Table of mean nearest-neighbour distance, minimum direct gap and density for crystals that contain copper

The table below lists mean nearest-neighbour distance, minimum direct gap and density for 9 crystals that contain copper, calculated with PBEsol in VASP 6.6.1. The mean atomic masses were worked out from the formulas alone.

| crystal | structure | mean nearest-neighbour distance (Å) | minimum direct gap (eV) | density (g/cm³) | mean atomic mass (u) |
|---|---|---|---|---|---|
| CuAgB2H8 | P3m1 | 1.3453 | 2.5 | 3.1 | 16.76 |
| RbKCu2O4 | Amm2 | 2.0449 | 1.2 | 3.6 | 39.46 |
| CuCl | I4_1/amd | 2.1132 | 1.4 | 4.1 | 49.50 |
| CuSbS2 | Pnma | 2.3211 | 0.9 | 5.2 | 62.36 |
| AlCuTe2 | I-42d | 2.5743 | 1.1 | 5.3 | 86.43 |
| NaCdCuTe2 | P-4m2 | 2.8117 | 0.3 | 5.5 | 90.83 |
| AlGaCu2O4 | P2/m | 1.8733 | 1.5 | 5.7 | 35.97 |
| GaIn3Cu4O8 | C2/m | 1.9024 | 0.6 | 6.4 | 49.77 |
| CuSbSeO | R3m | 2.2533 | 1.0 | 6.4 | 70.07 |

The largest minimum direct gap in the table belongs to CuAgB2H8 (2.5 eV), the smallest to NaCdCuTe2 (0.3 eV). There is a tendency for the mean atomic mass to go down as the minimum direct gap goes up, with some exceptions. AlCuTe2 and GaIn3Cu4O8 go against this tendency. AlCuTe2 has the larger minimum direct gap (1.1 eV against 0.6 eV), yet its mean atomic mass is higher (86.43 u against 49.77 u).